GPAW 26.7.0 calculations with PBEsol give the density of states near the Fermi level, degree of spin polarisation near the Fermi level and maximum atomic spin moment listed here for 16 crystals of space group Cmmm.

| crystal | DOS within 0.2 eV of the Fermi level (states/eV per atom) | degree of spin polarisation (%) | max. spin moment of an atom (μB) |
|---|---|---|---|
| MoTeO4 | 0.282 | 89.8 | 1.6 |
| VCrO4 | 0.351 | 93.0 | 2.2 |
| Hf2TiVN4 | 0.406 | 4.2 | 1.1 |
| BaMn3O4 | 0.417 | 42.1 | 3.4 |
| AlGaFe4B4 | 0.477 | 10.1 | 1.2 |
| CoPb3S4 | 0.543 | 59.4 | 2.0 |
| NbCrSe4 | 0.545 | 29.2 | 2.3 |
| HfVSe4 | 0.652 | 82.4 | 1.3 |
| Mn3Ni2Pt | 0.682 | 28.6 | 3.4 |
| CoCuO4 | 0.696 | 15.3 | 0.9 |
| Mn3Zn2Ag | 0.913 | 58.1 | 3.2 |
| Mn6AlGa | 0.939 | 46.9 | 2.4 |
| Fe3Pd | 1.027 | 66.6 | 2.7 |
| Mn2Ni5Pt | 1.057 | 13.7 | 3.1 |
| Co2NiPt3 | 1.079 | 55.6 | 1.9 |
| Co2NiPd | 1.128 | 74.6 | 1.8 |

- Co2NiPd has the highest density of states near the Fermi level in the table, 1.128 states/eV per atom, and MoTeO4 the lowest, 0.282 states/eV per atom.
- No clear trend links the maximum atomic spin moment to the density of states near the Fermi level in these crystals.
- 4 crystals here contain nickel. Their density of states near the Fermi level averages 0.986 states/eV per atom, against 0.604 states/eV per atom for the others.